The table lists the formation energy and minimum direct gap of 9 crystals that contain bismuth, calculated with r2SCAN in VASP.

```
crystal	formation energy (eV/atom)	minimum direct gap (eV)
LiWBiO6 (Imma)	-1.666	2.0
LaAl2BiO6 (Imm2)	-2.994	4.0
NbSn2BiO6 (Amm2)	-1.788	2.8
CuBiS2 (R-3m)	-0.229	1.2
TaSn2BiO6 (Amm2)	-1.817	2.8
KSn2BiO6 (Fm-3m)	-1.583	1.7
NaZr2BiO6 (P4mm)	-2.812	3.3
SrBiIO2 (Cmcm)	-2.087	3.7
LiV4BiO12 (P-1)	-2.383	1.8
```

In most cases, the larger the minimum direct gap, the lower the formation energy. NbSn2BiO6 runs against this trend: its minimum direct gap is larger than that of LiV4BiO12 (2.8 eV against 1.8 eV), yet its formation energy is higher (-1.788 eV/atom against -2.383 eV/atom). The minimum direct gap is largest for LaAl2BiO6, at 4.0 eV, and smallest for CuBiS2, at 1.2 eV.